**Volume per atom, Poisson's ratio and longitudinal speed of sound calculated for crystals of space group R-3c that contain oxygen**

The table summarizes the volume per atom, Poisson's ratio and longitudinal speed of sound computed for 9 crystals of space group R-3c that contain oxygen, using the PET-OMAD-S method as implemented in UPET 0.3.1.

| crystal | volume per atom (Å³) | Poisson's ratio | longitudinal speed of sound (km/s) |
|---|---|---|---|
| MgCO3 | 9.31 | 0.23 | 8.291 |
| ZnCO3 | 9.33 | 0.30 | 6.765 |
| Ga2O3 | 9.72 | 0.31 | 7.231 |
| Rh2O3 | 10.41 | 0.32 | 6.885 |
| In2O3 | 12.78 | 0.33 | 5.813 |
| TaAgO3 | 11.95 | 0.33 | 5.557 |
| La2O3 | 17.98 | 0.34 | 4.127 |
| LuBO3 | 11.59 | 0.37 | 4.757 |
| Ti2O3 | 10.16 | 0.39 | 7.924 |

The volumes per atom range from 9.31 Å³ for MgCO3 to 17.98 Å³ for La2O3. Crystals with a larger volume per atom tend to show a lower longitudinal speed of sound. One counterexample is found in In2O3, whose volume per atom is larger than that of LuBO3 (12.78 Å³ against 11.59 Å³) while its longitudinal speed of sound is higher (5.813 km/s against 4.757 km/s).